Calculated maximum shift of a host atom and outward shift of the neighbours of point defects in crystals that contain hafnium

The table lists the maximum shift of a host atom and outward shift of the neighbours of 12 point defects in crystals that contain hafnium, calculated with MACE-MPA-0 in MACE 0.3.16.

\begin{tabular}{lrrrr}
\hline
crystal & crystal structure & defect & max. shift of a host atom (Å) & mean outward shift of neighbours (Å) \\
\hline
HfGeO4 & Cmmm & Ge-on-Hf antisite, −0.8\% biaxial strain in the (010) plane, cell of 24 atoms & 0.138 & -0.10 \\
HfTi4N5 & R-3m & Ti-on-Hf antisite, cell of 40 atoms & 0.043 & -0.03 \\
Zr4HfO10 & I4/m & Hf-on-Zr antisite, cell of 45 atoms & 0.023 & -0.02 \\
HfWN2 & P-6m2 & Hf vacancy, cell of 35 atoms & 0.093 & 0.01 \\
HfZn2SnO6 & R3 & Sn-on-Hf antisite, cell of 40 atoms & 0.151 & 0.01 \\
ZrHfMo4 & F-43m & Hf-on-Mo antisite, cell of 24 atoms & 0.065 & 0.06 \\
HfNb2VC4 & R3m & V vacancy, cell of 31 atoms & 0.088 & 0.08 \\
Hf4BC3 & Pm-3m & Hf vacancy (next to 6 C), cell of 31 atoms & 0.110 & 0.11 \\
ZrHfGe2O8 & I-4 & Hf-on-Ge antisite (site 2 of 2), cell of 24 atoms & 0.184 & 0.18 \\
SrHfO3 & Pnma & Sr vacancy, cell of 39 atoms & 0.254 & 0.18 \\
BaHfCCl & R3m & C vacancy, cell of 27 atoms & 0.206 & 0.21 \\
Hf3WO8 & Amm2 & Hf vacancy (site 1 of 2), cell of 23 atoms & 0.930 & 0.22 \\
\hline
\end{tabular}

Values of maximum shift of a host atom range from 0.023 Å for the Hf-on-Zr antisite in Zr4HfO10 to 0.930 Å for the Hf vacancy in Hf3WO8. Crystals with a larger outward shift of the neighbours tend to have a larger maximum shift of a host atom as well.

Compared with the Ge-on-Hf antisite in HfGeO4, the Hf-on-Mo antisite in ZrHfMo4 has a larger outward shift of the neighbours (0.06 Å versus -0.10 Å) and yet a smaller maximum shift of a host atom (0.065 Å versus 0.138 Å). The comparison of the V vacancy in HfNb2VC4 with the Sn-on-Hf antisite in HfZn2SnO6 also runs against the tendency. The V vacancy in HfNb2VC4 has a larger outward shift of the neighbours, 0.08 Å compared with 0.01 Å, while its maximum shift of a host atom, 0.088 Å, is smaller than that of the Sn-on-Hf antisite in HfZn2SnO6, 0.151 Å.